## Calculated volume per atom and minimum optical phonon frequency of crystals of space group I4_1/amd

SevenNet calculations with SevenNet-l3i5 supplied the volume per atom and minimum optical phonon frequency of the 9 crystals of space group I4_1/amd tabulated below.

\begin{tabular}{lrr}
\hline
crystal & volume per atom (Å³) & min. optical phonon at Γ (cm⁻¹) \\
\hline
BSbO4 & 9.3 & 167.16 \\
ZnCuO2 & 9.8 & 119.38 \\
V2N & 10.5 & 180.62 \\
TiO2 & 11.7 & 102.69 \\
HfO2 & 14.2 & 111.76 \\
Cu2PbO2 & 15.7 & -176.60 \\
HfS2 & 24.0 & 50.60 \\
HfSe2 & 26.9 & 22.71 \\
Sn & 28.4 & 44.18 \\
\hline
\end{tabular}

Crystals with a higher minimum optical phonon frequency tend to have a smaller volume per atom. Sn runs against this tendency: its minimum optical phonon frequency of 44.18 cm⁻¹ is higher than that of Cu2PbO2 (-176.60 cm⁻¹), yet its volume per atom, 28.4 Å³, is larger than the 15.7 Å³ of Cu2PbO2. A mean volume per atom of 12.1 Å³ holds for the 5 crystals that contain oxygen. For the remaining crystals it is 22.4 Å³.

In the phonon table, a negative frequency denotes an imaginary mode. Such a mode shows that the structure is not stable in this form.